Maximum atomic spin moment and density of states near the Fermi level of point defects in crystals that contain manganese

Calculations with r2SCAN in VASP 6.6.1 gave the maximum atomic spin moment and density of states near the Fermi level of the 15 point defects in crystals that contain manganese listed here. The crystal structures had been relaxed beforehand with PBEsol.

```
crystal	crystal structure	defect	max. spin moment of an atom (μB)	DOS within 0.4 eV of the Fermi level (states/eV per atom)
MnNi3	Cu3Au type	Pd-doped, cell of 32 atoms	3.610	0.65
Sc2MnPt9	P4/mmm	O interstitial, cell of 25 atoms	4.055	0.62
Li2MgMnPd4	R-3m	25% In	3.993	0.37
MnAl2FeRh4	P4/mmm	Rh vacancy, cell of 31 atoms	3.878	0.30
La2Mn3Ir3Ge4	P2/m	25% In	3.466	0.53
MnCrAs	P4/nmm	V-doped, cell of 24 atoms	3.490	0.65
Mn2CdSi	P4/mmm	25% In	2.843	0.59
BaMn2As2	I4/mmm	Sr-doped, cell of 25 atoms	3.791	0.08
MnNi2Sb	Heusler	Ni vacancy, cell of 31 atoms	3.881	0.48
Mn3CuAs2	P4mm	25% P	3.747	0.41
MnCrSb2	Pnnm	25% V	3.577	0.41
CaMg14Mn	Amm2	C interstitial, cell of 33 atoms	4.126	0.43
MnB2	P6/mmm	Mo-doped, cell of 24 atoms	3.054	0.20
MnInO3	P6_3/mmc	O vacancy (4-fold site), cell of 29 atoms	4.060	0.11
MnAu	CsCl type	Mn vacancy, cell of 31 atoms	4.194	0.43
```

Although the maximum atomic spin moment of Sr-doped BaMn2As2 (3.791 μB) was close to that of Mn3CuAs2 with 25% P (3.747 μB), the density of states near the Fermi level differed markedly between them, 0.08 states/eV per atom against 0.41 states/eV per atom. Between the maximum atomic spin moment and the density of states near the Fermi level, the table revealed no consistent tendency.